For 6 point defects in crystals that contain tellurium, the substitution energy and distance to the site's neighbours were calculated with optPBE-vdW using VASP. The results are given below.

\begin{tabular}{lrrrr}
\hline
crystal & crystal structure & defect & substitution energy (eV) & mean distance to neighbours (Å) \\
\hline
Sn2Sb2Te4S & P-3m1 & Br-doped, cell of 36 atoms & -0.5 & 3.2721 \\
In3Te4 & R-3m & Ga-doped, cell of 28 atoms & 0.2 & 3.0341 \\
CuAgHgGeTe4 & I-4 & Sb-doped, cell of 32 atoms & 0.5 & 2.9032 \\
Hf5Te4 & I4/m & Cl-doped, cell of 27 atoms & 0.3 & 2.8470 \\
WMo2Te4Se2 & P-6m2 & Sb-doped, cell of 36 atoms & 2.7 & 2.7666 \\
Ga3CuAs2Te2 & P-4m2 & Bi-doped, cell of 32 atoms & 0.9 & 2.7161 \\
\hline
\end{tabular}

Of the crystals listed, Br-doped Sn2Sb2Te4S has the largest distance to the site's neighbours (3.2721 Å) and Bi-doped Ga3CuAs2Te2 the smallest distance to the site's neighbours (2.7161 Å). In most cases, a larger distance to the site's neighbours goes with a lower substitution energy. The tendency does not hold for Sb-doped CuAgHgGeTe4 and Cl-doped Hf5Te4. The distance to the site's neighbours of Sb-doped CuAgHgGeTe4 is larger, 2.9032 Å against 2.8470 Å, but its substitution energy, 0.5 eV, is higher than that of Cl-doped Hf5Te4, 0.3 eV. The defect energies refer to neutral defects and to exchange of atoms with the pure elements.